The table lists the mean nearest-neighbour distance, entropy at 298 K, linear thermal expansion coefficient at 300 K and shear modulus of 14 crystals with the zinc-blende structure, calculated with LDA in Quantum ESPRESSO 7.5.

<table>
<tr><th>crystal</th><th>mean nearest-neighbour distance (Å)</th><th>entropy at 298 K (J/(K·mol of atoms))</th><th>linear thermal expansion at 300 K (×10⁻⁶/K)</th><th>shear modulus (GPa)</th></tr>
<tr><td>BN</td><td>1.551</td><td>3</td><td>2</td><td>402</td></tr>
<tr><td>BP</td><td>1.946</td><td>10</td><td>3</td><td>168</td></tr>
<tr><td>GeC</td><td>1.962</td><td>14</td><td>3</td><td>158</td></tr>
<tr><td>BAs</td><td>2.056</td><td>16</td><td>4</td><td>133</td></tr>
<tr><td>AlN</td><td>1.883</td><td>10</td><td>3</td><td>124</td></tr>
<tr><td>BSb</td><td>2.247</td><td>21</td><td>4</td><td>90</td></tr>
<tr><td>TiN</td><td>1.955</td><td>16</td><td>3</td><td>87</td></tr>
<tr><td>BeSe</td><td>2.202</td><td>21</td><td>7</td><td>57</td></tr>
<tr><td>GaAs</td><td>2.428</td><td>32</td><td>6</td><td>46</td></tr>
<tr><td>BeTe</td><td>2.407</td><td>26</td><td>7</td><td>44</td></tr>
<tr><td>ZnS</td><td>2.292</td><td>29</td><td>6</td><td>37</td></tr>
<tr><td>AlSb</td><td>2.644</td><td>33</td><td>4</td><td>30</td></tr>
<tr><td>InAs</td><td>2.611</td><td>39</td><td>5</td><td>27</td></tr>
<tr><td>ZnTe</td><td>2.597</td><td>40</td><td>7</td><td>26</td></tr>
</table>

Of the crystals in the table, BN has the highest shear modulus at 402 GPa, and ZnTe has the lowest, at 26 GPa. The shear modulus and the entropy at 298 K broadly move in opposite directions: where the shear modulus is higher, the entropy at 298 K is mostly lower. GeC and AlN go against this tendency. The shear modulus of GeC is higher (158 GPa against 124 GPa), while its entropy at 298 K is higher: 14 J/(K·mol of atoms) against 10 J/(K·mol of atoms). Along BN 402 GPa, BP 168 GPa, BAs 133 GPa, BSb 90 GPa, one element changes down a single group, and each step brings a smaller value of the shear modulus.